For 15 crystals of three elements, we calculated the effective hole mass and minimum direct gap with PBE, running FLEUR. Here is what came out. For the geometry, we relied on structures relaxed earlier with PBEsol.

```
crystal   structure  hole mass (mₑ)  minimum direct gap (eV)
ZrGeO4        I-4m2            5.80                    3.435
ScB3N4        P-43m            1.61                    3.580
Mg3Cd2O5       Immm            1.54                    1.957
Mg4H7F         Amm2            1.37                    4.787
YAlO3      P6_3/mmc            1.19                    4.054
Li3AlH6         R-3            1.05                    3.919
SrCaO2        P-6m2            0.81                    3.428
KInS2          R-3m            0.69                    2.251
LiGaS2         R-3m            0.58                    1.603
Mg6As3P        R-3m            0.49                    0.807
CdPbSe2        R-3m            0.42                    0.758
TlBiI4         Cmmm            0.42                    1.007
Sc5AlN6          Cm            0.37                    1.575
CaZnTe2        R-3m            0.34                    1.125
Cd4TeS3       P-43m            0.23                    0.751
```

At the top end of the effective hole mass column is ZrGeO4 (5.80 mₑ), and at the bottom end is Cd4TeS3 (0.23 mₑ). On the whole, the minimum direct gap follows the effective hole mass upward, although some crystals may not fit the trend. ZrGeO4 and Mg4H7F go against this. The effective hole mass of ZrGeO4 is larger (5.80 mₑ versus 1.37 mₑ), but its minimum direct gap, 3.435 eV, is smaller than the 4.787 eV of Mg4H7F. If we take only the 4 crystals that contain oxygen, their mean effective hole mass is 2.33 mₑ, while the rest of the table averages 0.69 mₑ.